Crystals of space group P-6 that contain nitrogen: band gaps

The following table contains band gaps for 9 crystals of space group P-6 that contain nitrogen. The values were calculated with VASP 6.6.1 at the HSE06 level. Prior to these calculations, all structures were relaxed using r2SCAN. The mean atomic mass is not a result of the calculations but follows directly from the formula.

| crystal | band gap (eV) | mean atomic mass (u) |
|---|---|---|
| Na3Ga2In3N6 | 0.000 | 45 |
| HfWN2 | 0.000 | 98 |
| ZrWN2 | 0.000 | 76 |
| Na3Ga2Tl3N6 | 0.000 | 65 |
| Na3Sc3Ga2N6 | 0.758 | 31 |
| Si3Sn3N8 | 2.802 | 39 |
| Zr3Si3N8 | 3.274 | 34 |
| Hf3Si3N8 | 3.525 | 52 |
| Si3Ge3N8 | 4.864 | 30 |

Where the mean atomic mass is higher, the band gap is, as a rule, smaller. Against this trend, the band gap of Hf3Si3N8 (3.525 eV) is larger than that of Na3Sc3Ga2N6 (0.758 eV), even though the mean atomic mass of Hf3Si3N8 (52 u) is higher than that of Na3Sc3Ga2N6 (31 u).